Below are the maximum gap near the Fermi level and maximum atomic spin moment of 9 rhodium-doped crystals, all calculated with r2SCAN using VASP 6.6.1.

```
crystal  crystal structure                      defect  max. gap near the Fermi level (eV)  max. spin moment of an atom (μB)
ZnO               wurtzite  Rh-doped, cell of 36 atoms                                0.39                             2.170
ZnS                 P6_3mc  Rh-doped, cell of 36 atoms                                0.83                             1.802
GaN               wurtzite  Rh-doped, cell of 36 atoms                                0.57                             1.256
MgO              rock salt  Rh-doped, cell of 54 atoms                                1.17                             0.794
Na2PdC2              P-3m1  Rh-doped, cell of 30 atoms                                0.31                             0.679
ZrO2                P2_1/c  Rh-doped, cell of 24 atoms                                1.49                             0.636
SrTiO3              I4/mcm  Rh-doped, cell of 40 atoms                                1.42                             0.608
TiO2              P4_2/mnm  Rh-doped, cell of 48 atoms                                1.10                             0.603
Si2N2O              Cmc2_1  Rh-doped, cell of 30 atoms                                2.68                             0.544
```

Crystals with a larger maximum gap near the Fermi level mostly have a smaller maximum atomic spin moment. Rh-doped ZnS does not follow this: its maximum gap near the Fermi level is larger than that of Rh-doped Na2PdC2 (0.83 eV against 0.31 eV), yet its maximum atomic spin moment is larger (1.802 μB against 0.679 μB).

The maximum gap near the Fermi level is largest for Rh-doped Si2N2O (2.68 eV) and smallest for Rh-doped Na2PdC2 (0.31 eV). The mean maximum gap near the Fermi level is 1.38 eV for the 6 crystals that contain oxygen and 0.57 eV for all other crystals in the table.